### Table of mean nearest-neighbour distance and surface energy for films that contain indium

The following table contains the mean nearest-neighbour distance and surface energy of 13 films that contain indium. None of the values are measured. They were obtained from calculations with PBE in VASP.

| crystal | crystal structure | film | mean nearest-neighbour distance (Å) | surface energy (J/m²) |
|---|---|---|---|---|
| GaInCu2O4(11-20) | P-3m1 | 8.0 Å | 1.91 | 0.698 |
| GaIn2N3(100) | Cmc2_1 | 15.6 Å | 2.03 | 1.376 |
| InAgO2(10-10) | R-3m | 4.8 Å | 2.07 | 1.361 |
| Sc4InN5(110) | I4/mmm | 6.8 Å | 2.21 | 1.047 |
| InN(001) | rock salt | 4.7 Å | 2.32 | 0.731 |
| In5As2P2N(11-20) | R3m | 6.2 Å | 2.46 | 0.464 |
| Al2In3As4P(11-20) | R3m | 4.2 Å | 2.49 | 0.401 |
| InAuAsCl(100) | Pmn2_1 | 4.1 Å | 2.52 | 0.023 |
| InAuTeSe(11-20) | R3m | 4.5 Å | 2.61 | 0.060 |
| Al2In3Sb3As2(100) | Imm2 | 4.4 Å | 2.62 | 0.364 |
| GaIn2Sb2As(010) | Imm2 | 20.2 Å | 2.66 | 0.378 |
| AlGaInSb3(11-20) | P3m1 | 6.7 Å | 2.72 | 0.442 |
| CaAl2InAs(11-20) | P3m1 | 6.6 Å | 2.73 | 0.430 |

- Crystals with a higher surface energy tend to have a smaller mean nearest-neighbour distance, although the relation is not strict.
- A case that does not fit is that of CaAl2InAs(11-20) and InAuAsCl(100). The surface energy is 0.430 J/m² for CaAl2InAs(11-20) and 0.023 J/m² for InAuAsCl(100), and the mean nearest-neighbour distance is 2.73 Å and 2.52 Å, so the crystal with the higher surface energy here has the larger mean nearest-neighbour distance.
- Another case that runs against the tendency involves AlGaInSb3(11-20) and InAuTeSe(11-20). The surface energy is higher for AlGaInSb3(11-20), at 0.442 J/m², than for InAuTeSe(11-20), at 0.060 J/m², whereas the mean nearest-neighbour distance is larger for AlGaInSb3(11-20) (2.72 Å) than for InAuTeSe(11-20) (2.61 Å).